The bulk modulus and mean nearest-neighbour distance of 15 crystals of space group P-43m were calculated with PET-OMat-S, using UPET, and are collected in the table.

```
crystal    bulk modulus (GPa)  mean nearest-neighbour distance (Å)
Na3SrYSe4                30.4                                2.855
Sn5C3                    77.8                                2.355
Na2Cd3Se4                32.4                                2.752
Rb4MoSe4                 13.4                                2.906
Al4P3N                   98.9                                2.138
MgCd3Te4                 34.9                                2.840
Al3BAs4                  76.2                                2.284
ScAl3N4                 170.4                                1.946
Y3BePS4                  71.0                                2.384
Li3CrS4                  12.0                                2.252
MoSi3C4                 194.6                                1.929
CdHg3Se4                 41.4                                2.701
Mg4Se3S                  46.7                                2.530
MgZn3O4                 124.1                                1.994
MnPtSb                  100.4                                2.688
```

For the majority of entries, a higher bulk modulus is accompanied by a smaller mean nearest-neighbour distance. Comparing CdHg3Se4 with Li3CrS4 gives a counterexample. The bulk modulus of CdHg3Se4 (41.4 GPa) exceeds that of Li3CrS4 (12.0 GPa), while the mean nearest-neighbour distance of CdHg3Se4 (2.701 Å) is larger than that of Li3CrS4 (2.252 Å).